This section reports the gap between filled and empty levels and maximum atomic spin moment of 9 point defects in crystals that contain sodium. The values were computed at the HSE06@PBE level using GPAW. The structures were not relaxed at the level used here. They were relaxed beforehand with PBE.

```
crystal   crystal structure                            defect  gap between filled and empty levels (eV)  max. spin moment of an atom (μB)
NaLiC2                 Imm2        Be-doped, cell of 32 atoms                                     0.614                             0.067
NaF               rock salt        Hg-doped, cell of 32 atoms                                     1.128                             0.353
NaHO                 P2_1/m  H interstitial, cell of 25 atoms                                     2.504                             0.197
KNaGeF6               F-43m                           4.17% O                                     3.874                             0.523
NaNO3                  R-3c        Hg-doped, cell of 40 atoms                                     1.043                             0.344
NaAuF4               I4/mcm        Sn-doped, cell of 24 atoms                                     2.567                             0.585
Na2SO4                 Fddd       S vacancy, cell of 27 atoms                                     3.112                             0.911
NaLuO2             I4_1/amd        Pb-doped, cell of 32 atoms                                     1.177                             0.170
NaLi2PS4                I-4        As-doped, cell of 32 atoms                                     1.295                             0.278
```

The maximum atomic spin moment ranges from 0.067 μB for Be-doped NaLiC2 to 0.911 μB for the S vacancy in Na2SO4. A larger gap between filled and empty levels usually goes together with a larger maximum atomic spin moment in this table. The tendency does not hold for the H interstitial in NaHO and Hg-doped NaF. Of the two, the H interstitial in NaHO has the larger gap between filled and empty levels, at 2.504 eV compared with 1.128 eV. Its maximum atomic spin moment, however, is smaller: 0.197 μB compared with 0.353 μB.